Data set of mean nearest-neighbour distance, electron affinity and minimum direct gap for films that contain indium

Each row of the table is one of 13 films that contain indium, and the columns give the mean nearest-neighbour distance, electron affinity and minimum direct gap. All values come from calculations with PBEsol, run in VASP 6.6.1.

| crystal | crystal structure | film | mean nearest-neighbour distance (Å) | electron affinity (eV) | minimum direct gap (eV) |
|---|---|---|---|---|---|
| GaIn2P3(010) | Imm2 | 18.2 Å | 2.42 | 4.053 | 1.0 |
| In5Sb3AsP(11-20) | R3m | 6.7 Å | 2.68 | 4.516 | 0.5 |
| In2SbP(110) | – | 8 Å, Sb at the surface | 2.57 | 3.805 | 0.7 |
| InCl(001) | – | 9 Å, In at the surface | 2.79 | 3.438 | 1.8 |
| Al2InSb3(100) | Imm2 | 4.4 Å | 2.66 | 3.737 | 1.4 |
| AlIn2As3(100) | Imm2 | 8.4 Å | 2.51 | 3.980 | 1.1 |
| InCu3O2(0001) | R-3m | 13.0 Å | 1.93 | 4.047 | 0.3 |
| AlInAsP(11-20) | R3m | 4.1 Å | 2.39 | 3.724 | 2.0 |
| In2SbAs(110) | – | 9 Å, Sb at the surface | 2.65 | 3.859 | 0.6 |
| YSc2In3N6(100) | C2/m | 13.9 Å | 2.26 | 3.011 | 1.8 |
| GaIn2SbAs2(010) | Imm2 | 19.3 Å | 2.55 | 4.236 | 0.3 |
| AlInAg2Se4(100) | I-4 | 9.0 Å | 2.43 | 5.095 | 0.8 |
| AlGaInSb3(11-20) | P3m1 | 4.4 Å | 2.65 | 3.819 | 1.3 |

Looking at the minimum direct gap and the electron affinity side by side, one tends to fall as the other rises. Not every pair follows the trend. AlInAg2Se4(100), whose minimum direct gap is larger than that of InCu3O2(0001) (0.8 eV versus 0.3 eV), has an electron affinity of 5.095 eV, which is larger than the 4.047 eV found for InCu3O2(0001). Likewise, GaIn2P3(010) has a larger minimum direct gap than In2SbAs(110) (1.0 eV and 0.6 eV), yet the electron affinity of GaIn2P3(010) (4.053 eV) is larger than the electron affinity of In2SbAs(110) (3.859 eV).